Calculated maximum atomic spin moment and maximum gap near the Fermi level of point defects in crystals that contain aluminium

The table below lists the maximum atomic spin moment and maximum gap near the Fermi level of 7 point defects in crystals that contain aluminium. All values were calculated with SCAN in VASP 6.6.1. Lattice and atomic positions were taken from an earlier relaxation carried out with PBEsol.

\begin{tabular}{lrrrr}
\hline
crystal & crystal structure & defect & max. spin moment of an atom (μB) & max. gap near the Fermi level (eV) \\
\hline
Al2PN & R3m & P vacancy, cell of 27 atoms & 0.129 & 0.38 \\
Al3SbAs2 & Imm2 & Sb vacancy, cell of 29 atoms & 0.060 & 0.39 \\
Al3NO3 & R-3m & N interstitial, cell of 29 atoms & 0.505 & 1.81 \\
AlGaIn2O6 & P-6m2 & In vacancy, cell of 29 atoms & 0.322 & 2.49 \\
Al3GaO6 & R3 & Mo-doped, cell of 40 atoms & 2.542 & 2.81 \\
Al2GaInO6 & R3 & Ga vacancy, cell of 39 atoms & 0.484 & 3.11 \\
Al2O3 & C2/m & Al vacancy (6-fold site), cell of 29 atoms & 0.553 & 5.07 \\
\hline
\end{tabular}

No crystal here exceeds the Al vacancy in Al2O3 in maximum gap near the Fermi level, which reaches 5.07 eV, and none falls below the P vacancy in Al2PN, which comes to 0.38 eV. Crystals with a larger maximum atomic spin moment tend to have a larger maximum gap near the Fermi level as well. Compare the P vacancy in Al2PN with the Sb vacancy in Al3SbAs2: although the P vacancy in Al2PN has the larger maximum atomic spin moment, 0.129 μB as opposed to 0.060 μB, its maximum gap near the Fermi level (0.38 eV) is smaller than that of the Sb vacancy in Al3SbAs2 (0.39 eV).